For 7 crystals that contain calcium, the table gives the minimum direct gaps as calculated with PW91 using GPAW. All structures come from an earlier relaxation with PBEsol. Mean atomic masses come from the chemical formulas, not from the calculations.

```
crystal,mean atomic mass (u),minimum direct gap (eV)
CaInTlN2 (Cm),77,0.38
CaCO3 (Pnma),20,4.20
CaTiO3 (cubic perovskite),27,2.39
Ca2TeSeO6 (Pm),38,1.98
CaGaTlN2 (Cm),68,0.69
CaAl2S4 (I-4),32,3.97
CaCO3 (R-3c),20,5.17
```

The largest minimum direct gap is found for CaCO3 (R-3c) and the smallest for CaInTlN2, with 5.17 eV and 0.38 eV. As a rule, the minimum direct gap is smaller where the mean atomic mass is higher, with some exceptions. Compared with CaTiO3, CaAl2S4 has the higher mean atomic mass (32 u against 27 u) and still the larger minimum direct gap (3.97 eV against 2.39 eV). Averaged over the 4 crystals that contain oxygen, the minimum direct gap is 3.44 eV, against 1.68 eV for the rest.